## Table of band gaps for crystals that contain oxygen

We use VASP to calculate, with PBE+D4, the band gaps of 8 crystals that contain oxygen. The table collects the results. We obtain the mean atomic mass from the formula alone, not from the calculations.

```
crystal            mean atomic mass (u)  band gap (eV)
GdO (zinc blende)                    87           0.00
SnO (P4/nmm)                         67           0.22
SnO (rock salt)                      67           1.05
La2O3 (P-3m1)                        65           3.87
CdO (rock salt)                      64           0.00
Al2O3 (P-6m2)                        20           4.55
MgO (zinc blende)                    20           3.58
SiO2 (I4/mmm)                        20           5.37
```

The band gap and the mean atomic mass mostly move in opposite directions in this table. Compare SnO (rock salt) and CdO. The band gap of SnO (rock salt) is larger, 1.05 eV against 0.00 eV, but its mean atomic mass is higher: 67 u against 64 u.

We expect the band gaps from PBE+D4 to come out smaller than measured band gaps.